Results for crystals of space group Cmmm that contain oxygen: formation energy, density and mean nearest-neighbour distance

Below are formation energy, density and mean nearest-neighbour distance of 8 crystals of space group Cmmm that contain oxygen, all computed with LDA using Quantum ESPRESSO.

```
crystal     formation energy (eV/atom)  density (g/cm³)  mean nearest-neighbour distance (Å)
SiGeO4                         −2.5815              5.4                                 1.79
NbRuO4                         −2.1813              6.6                                 1.98
VRuO4                          −2.0710              6.2                                 1.88
NbWO4                          −2.5658              8.5                                 1.98
Sr2CaRu3O9                     −2.1185              6.4                                 2.07
Ta2O5                          −3.1614              7.7                                 1.92
NbAlO4                         −3.1642              5.1                                 1.92
HfSnO4                         −2.9519              8.3                                 2.06
```

The highest formation energy belongs to VRuO4 (−2.0710 eV/atom), the lowest to NbAlO4 (−3.1642 eV/atom). The formation energy and the mean nearest-neighbour distance show no clear relation in this table.